For 6 crystals that contain tungsten, the volume per atom and effective electron mass were calculated with r2SCAN using the unnamed code and are given below.

| crystal | volume per atom (Å³) | electron mass (mₑ) |
|---|---|---|
| W3MoSe12 (P4) | 29.97 | 0.835 |
| BaCaW2S8 (I-4) | 26.65 | 1.047 |
| K2WO4 (C2/m) | 18.26 | 0.592 |
| WMo3O12 (P4) | 13.59 | 0.253 |
| Li2WSnO6 (P4/m) | 11.24 | 0.440 |
| MgZn2WO6 (I4/m) | 10.80 | 0.338 |

Among the crystals listed, W3MoSe12 has the largest volume per atom, at 29.97 Å³, and MgZn2WO6 the smallest, at 10.80 Å³. Crystals with a larger volume per atom tend to have a larger effective electron mass as well. One departure is seen for W3MoSe12, whose volume per atom of 29.97 Å³ is larger than the 26.65 Å³ of BaCaW2S8, while its effective electron mass of 0.835 mₑ is smaller than the 1.047 mₑ of BaCaW2S8.